# Calculated values of electron affinity and ionisation energy across films that contain sulfur

Using VASP 6.6.1 at the PBEsol+D3(BJ) level, we calculated the electron affinity and ionisation energy of 6 films that contain sulfur. The results are tabulated below. These calculations start from structures that had already been relaxed with PBEsol.

| crystal | crystal structure | film | electron affinity (eV) | ionisation energy (eV) |
|---|---|---|---|---|
| GeS2(110) | I-42d | 11.8 Å | 4.6 | 6.627 |
| AgBi2S3Cl(010) | P2_1/m | 9.9 Å | 4.1 | 5.230 |
| BaSeS3(100) | P2_1/m | 16.3 Å | 3.7 | 4.785 |
| ZnS(11-20) | R3m | 7.6 Å | 3.5 | 6.151 |
| Zn2TeS(11-20) | P3m1 | 8.1 Å | 3.5 | 5.491 |
| AgBiS2(11-20) | R-3m | 4.1 Å | 3.2 | 5.355 |

Of the crystals listed, GeS2(110) has the highest ionisation energy (6.627 eV) and BaSeS3(100) the lowest (4.785 eV). Sorting by electron affinity does not bring the ionisation energy into any recognisable order.